This table reports calculated Young's modulus, band gap and Poisson's ratio for 6 crystals that contain strontium. The calculations used r2SCAN in VASP 6.6.1.

```
crystal	structure	Young's modulus (GPa)	band gap (eV)	Poisson's ratio
SrZrO3	cubic perovskite	245.76	3.9	0.254
SrMgO2	P4/mmm	187.73	2.5	0.228
SrCuO2	P4/mmm	181.47	0.0	0.255
SrCdO2	P4/mmm	154.08	0.5	0.273
SrHg	CsCl type	44.24	0.0	0.272
Cs3Sr	Cu3Au type	3.09	0.0	0.323
```

A larger band gap generally goes with a higher Young's modulus in this set. SrCdO2 and SrCuO2 run counter to this trend. The band gap is 0.5 eV for SrCdO2 and 0.0 eV for SrCuO2, whereas the Young's modulus is 154.08 GPa and 181.47 GPa, so that the Young's modulus of SrCdO2 is lower despite its larger band gap.